This table contains 8 crystals of space group P-3m1 and their volume per atom and Poisson's ratio, each calculated with PET-OMat-S in UPET.

```
crystal    volume per atom (Å³)  Poisson's ratio
TiCrSe2                  17.944             0.23
Hf2TiCrN4                10.915             0.26
TiWSe2                   16.892             0.26
TiMoSe2                  16.930             0.28
ZrNbN2                   11.887             0.29
Cr6GeSn                  13.268             0.32
TiPdTe4                  27.022             0.34
Co2NiRu3                 12.435             0.41
```

Co2NiRu3 shows the highest Poisson's ratio, 0.41, while TiCrSe2 shows the lowest Poisson's ratio, 0.23. The volume per atom and the Poisson's ratio show no clear relation in this table.

The mean Poisson's ratio is 0.26 among the 3 crystals that contain selenium and 0.32 among the others. Down one group of the periodic table, the series TiCrSe2 0.23, TiMoSe2 0.28, TiWSe2 0.26 shows no consistent direction in the Poisson's ratio.